# The gap between filled and empty levels, substitution energy and maximum atomic spin moment of point defects in crystals that contain silicon

For 9 point defects in crystals that contain silicon, the gap between filled and empty levels, substitution energy and maximum atomic spin moment were calculated with r2SCAN+rVV10 using the unnamed plane-wave code, and the results are gathered in the following table.

| crystal | crystal structure | defect | gap between filled and empty levels (eV) | substitution energy (eV) | max. spin moment of an atom (μB) |
|---|---|---|---|---|---|
| CuSiO3 | Pmma | Ag-doped, cell of 40 atoms | 1.1 | 2.0 | 0.7 |
| Si | diamond | Cr-doped, cell of 54 atoms | 0.3 | 2.5 | 2.6 |
| SiGe | zinc blende | Re-doped, cell of 54 atoms | 0.0 | 3.4 | 0.7 |
| SiSn6O8 | F-43m | Fe-doped, cell of 60 atoms | 0.0 | 4.6 | 3.8 |
| SiC | P3m1 | Cu-doped, cell of 70 atoms | 0.5 | 5.3 | 0.6 |
| SiN2 | Pa-3 | Zn-doped, cell of 48 atoms | 0.1 | 5.6 | 0.2 |
| YScSi2O7 | C2 | Fe-doped, cell of 33 atoms | 1.1 | 6.2 | 2.9 |
| Mg2SiO4 | P-3m1 | Sb-doped, cell of 42 atoms | 0.7 | 7.1 | 0.2 |
| HfSiO4 | I4_1/amd | Cu-doped, cell of 48 atoms | 0.0 | 13.8 | 1.1 |

For the crystals considered here, knowing the maximum atomic spin moment says little about the substitution energy, as no consistent relation between them can be seen.

All defects are treated as neutral, with their energies given for the exchange of atoms with the pure elements.